**Layer spacing and mean nearest-neighbour distance of sheets that contain titanium**

This table reports the layer spacing and mean nearest-neighbour distance of 9 sheets that contain titanium, calculated with r2SCAN+D3(BJ) using GPAW.

\begin{tabular}{lrrr}
\hline
crystal & form & layer spacing (Å) & mean nearest-neighbour distance (Å) \\
\hline
Ti2PTe2 & parallel, Te over P & 9.6465 & 2.591 \\
HfTiTe2Se2 & 2 layers & 6.4803 & 2.655 \\
Zr2TiSe6 & 2 layers & 6.1416 & 2.615 \\
TiPtTeSe3 & 2 layers & 6.1189 & 2.503 \\
TiSe2 & 4 layers & 6.0696 & 2.547 \\
Hf3TiS8 & 2 layers & 5.8581 & 2.494 \\
TiCl3 & 2 layers & 5.8542 & 2.417 \\
TiTaSnS6 & 2 layers & 5.7837 & 2.424 \\
TiS2 & 2 layers & 5.7308 & 2.419 \\
\hline
\end{tabular}

- Crystals with a larger mean nearest-neighbour distance tend to have a larger layer spacing as well.
- One deviation concerns HfTiTe2Se2 and Ti2PTe2, where the mean nearest-neighbour distance is larger for HfTiTe2Se2 (2.655 Å, compared with 2.591 Å for Ti2PTe2) but the layer spacing of HfTiTe2Se2 (6.4803 Å) is smaller than that of Ti2PTe2 (9.6465 Å).
- At the upper end of the range of layer spacing lies Ti2PTe2 with 9.6465 Å, and at the lower end TiS2 with 5.7308 Å.
- A mean layer spacing of 7.4152 Å is found for the 3 entries that contain tellurium, while the remaining entries give 5.9063 Å.